Density of states near the Fermi level and Fermi velocity for a set of crystals of space group P4/mmm

Calculations with PBE in FLEUR MaX-R8.1 were carried out for 8 crystals of space group P4/mmm, and the resulting density of states near the Fermi level and Fermi velocity are tabulated below. The geometries were taken from an earlier relaxation carried out with PBEsol. The mean atomic mass is not a result of the calculations but follows directly from the chemical formula.

<table>
<tr><th>crystal</th><th>DOS within 0.2 eV of the Fermi level (states/eV per atom)</th><th>mean Fermi velocity (×10⁵ m/s)</th><th>mean atomic mass (u)</th></tr>
<tr><td>CaCuO2</td><td>0.18</td><td>6.706</td><td>33.91</td></tr>
<tr><td>TiNbCN</td><td>0.38</td><td>7.242</td><td>41.70</td></tr>
<tr><td>HfTiB2</td><td>0.57</td><td>6.163</td><td>61.99</td></tr>
<tr><td>Cu3Ru</td><td>0.80</td><td>4.235</td><td>72.93</td></tr>
<tr><td>ZrHfCN</td><td>0.23</td><td>8.595</td><td>73.93</td></tr>
<tr><td>TaNbCN</td><td>0.41</td><td>8.540</td><td>74.97</td></tr>
<tr><td>GaBiN2</td><td>0.26</td><td>7.723</td><td>76.68</td></tr>
<tr><td>Tl2BiSb</td><td>0.49</td><td>6.464</td><td>184.88</td></tr>
</table>

The density of states near the Fermi level and the Fermi velocity are seen to move in opposite directions in most cases, so that crystals with a higher density of states near the Fermi level tend to show a lower Fermi velocity. If TaNbCN is compared with CaCuO2, the tendency is seen to be reversed. The density of states near the Fermi level of TaNbCN (0.41 states/eV per atom) is higher than that of CaCuO2 (0.18 states/eV per atom), whereas its Fermi velocity (8.540 ×10⁵ m/s) is higher than that of CaCuO2 (6.706 ×10⁵ m/s). At one end of the range lies ZrHfCN, whose Fermi velocity of 8.595 ×10⁵ m/s is the highest in the table. At the other end lies Cu3Ru, with 4.235 ×10⁵ m/s. The 4 crystals that contain nitrogen have a mean Fermi velocity of 8.025 ×10⁵ m/s, whereas the mean for the others is 5.892 ×10⁵ m/s.